# Computed mean nearest-neighbour distance and density of crystals of space group Cmmm

We calculated the mean nearest-neighbour distance and density of 12 crystals of space group Cmmm with SevenNet-0. The calculations were run in SevenNet 0.13.0, and the results are collected in the table below. The mean atomic mass is given from the formula of each crystal. No calculation of the structure enters it.

```
crystal    mean nearest-neighbour distance (Å)  density (g/cm³)  mean atomic mass (u)
TiAl2                                   2.7249            3.524                    34
Li2AgF4                                 1.9479            3.639                    28
NbVS4                                   2.3788            3.924                    45
TiVO4                                   1.9564            4.285                    27
YSc2Al3O9                               1.9275            4.439                    27
NiCuF4                                  2.0262            4.714                    33
CoNi3Si8                                2.3251            4.805                    38
Sc5InN6                                 2.2560            4.997                    35
MgTa2O6                                 1.9669            7.548                    54
TiTa                                    2.8366           10.720                   114
Ta3VC4                                  2.1797           12.388                    80
TaNb                                    2.8638           12.416                   137
```

As a rule, crystals with a higher mean atomic mass also have a larger mean nearest-neighbour distance, though the tendency is not strict. One exception is MgTa2O6. Its mean atomic mass is higher than that of TiAl2 (54 u against 34 u), yet its mean nearest-neighbour distance is smaller (1.9669 Å against 2.7249 Å). The mean nearest-neighbour distance ranges from 1.9275 Å for YSc2Al3O9 to 2.8638 Å for TaNb.